The table lists the band gaps of 7 crystals that contain oxygen, calculated with revPBE in SIESTA 5.4.2. Prior to these calculations, all structures were relaxed using r2SCAN. The mean atomic mass is not a calculated result but follows directly from the chemical formula.

| crystal | band gap (eV) | mean atomic mass (u) |
|---|---|---|
| AlPb2BiO6 (Fm-3m) | 0.0 | 75 |
| TaInAg2O5 (P4mm) | 0.0 | 66 |
| KScHf2O6 (Amm2) | 3.4 | 54 |
| Sr3ZrHfTiO9 (Amm2) | 2.6 | 48 |
| KScZr2O6 (Amm2) | 3.4 | 36 |
| KScTi2O6 (Amm2) | 2.4 | 28 |
| AlNO4 (P3_121) | 5.7 | 17 |

The table shows mean atomic mass and band gap moving in opposite directions: where the mean atomic mass is higher, the band gap is mostly smaller. KScHf2O6 and KScTi2O6 run against this tendency. The mean atomic mass of KScHf2O6 is higher (54 u against 28 u), yet its band gap is larger (3.4 eV against 2.4 eV).

Band gaps calculated with revPBE are usually smaller than measured values.